Listed below are 10 crystals of space group Cmmm together with their density of states near the Fermi level, degree of spin polarisation near the Fermi level and formation energy. These quantities were computed at the r2SCAN level, and VASP 6.6.1 was used for all calculations.

```
crystal     DOS within 0.2 eV of the Fermi level (states/eV per atom)  degree of spin polarisation (%)  formation energy (eV/atom)
BaCr3O4                                                          0.25                               80                       -2.09
NbRuO4                                                           0.36                               68                       -2.07
VIrO4                                                            0.52                               41                       -1.78
BaNi3O4                                                          0.45                               99                       -1.48
Al4CoPtRh2                                                       0.27                               41                       -0.99
Al4CoPtRu2                                                       0.35                                2                       -0.82
Al4CoCu2Pt                                                       0.22                                2                       -0.53
Mn4AlInB4                                                        0.40                               54                       -0.22
MnIr                                                             0.92                                2                       -0.14
GaFe5                                                            0.54                               37                       -0.07
```

Crystals with a higher formation energy tend to have a lower degree of spin polarisation near the Fermi level. Contrary to this tendency, BaNi3O4 has a higher formation energy than NbRuO4 (-1.48 eV/atom against -2.07 eV/atom), while its degree of spin polarisation near the Fermi level is higher (99 % against 68 %). An additional counterexample is provided by Mn4AlInB4 relative to Al4CoPtRu2. The higher formation energy is found for Mn4AlInB4 (-0.22 eV/atom, as opposed to -0.82 eV/atom), while the degree of spin polarisation near the Fermi level of Mn4AlInB4, at 54 %, is higher than that of Al4CoPtRu2 at 2 %. Averaged over the 4 crystals that contain oxygen, the degree of spin polarisation near the Fermi level is 72 %. For the rest of the table, the average is 23 %.